Crystals that contain sulfur and their calculated elastic constant C44 and shear modulus

The table summarizes the elastic constant C44 and shear modulus computed for 14 crystals that contain sulfur, using the rVV10 method as implemented in the unnamed plane-wave code.

```
crystal           C44 (GPa)  shear modulus (GPa)
Hf3MoS8 (P-3m1)       12.18                   27
TaNb3S8 (P-3m1)       14.38                   30
W4Te5S3 (P3m1)        16.46                   33
Si2SeS3 (P-3m1)        9.26                   28
VSbS4 (P-6m2)          2.75                   15
TaW3Se2S6 (P3m1)      11.88                   34
CrCu2S4 (P-42m)        6.58                   16
Ta3NbS8 (P-3m1)       13.85                   30
Pt4SeS3O4 (P3m1)      31.40                   46
SiS2 (P4_2/nmc)       10.71                   21
NbFeS4 (P-6m2)         4.57                   20
Hf3NbS8 (P-3m1)       11.35                   27
WMoTe2S2 (P-6m2)      15.27                   29
MoSnSeS3 (P3m1)       10.65                   24
```

The shear moduli range from 15 GPa for VSbS4 to 46 GPa for Pt4SeS3O4. Crystals with a higher shear modulus tend to show a higher elastic constant C44 as well. An exception is provided by TaW3Se2S6 and WMoTe2S2: TaW3Se2S6 has the higher shear modulus (34 GPa against 29 GPa), yet its elastic constant C44 is lower (11.88 GPa against 15.27 GPa). Averaged over the 4 crystals that contain selenium, the shear modulus amounts to 33 GPa. The average over the rest of the table is 25 GPa.